Crystals of space group Fd-3m: volume per atom and formation energy

We calculated the volume per atom and formation energy of 14 crystals of space group Fd-3m with PBE. The calculations used VASP 6.6.1. The table gives the results.

```
crystal    volume per atom (Å³)  formation energy (eV/atom)
Lu2Ge2O7                  10.98                       -2.65
Ti3Al2CoC                 13.33                       -0.64
Ta3Al2NiB                 14.44                       -0.53
Ta3Co3C                   12.87                       -0.35
Tm3ZnNi2                  19.19                       -0.33
Nb3Co3C                   13.05                       -0.27
V3Co3C                    10.91                       -0.25
V6Co6C                    11.36                       -0.19
Ni2Mo4C                   12.81                       -0.11
Co2Ni4W6B                 12.63                       -0.08
V3Ru2MoB                  13.43                       -0.07
Cd3FeNi2                  15.91                        0.00
Mg3Cr2Si                  17.08                        0.09
AlCo2Cu3                  12.47                        0.11
```

The formation energy ranges from -2.65 eV/atom for Lu2Ge2O7 to 0.11 eV/atom for AlCo2Cu3. The volume per atom does not follow the formation energy in any clear way here.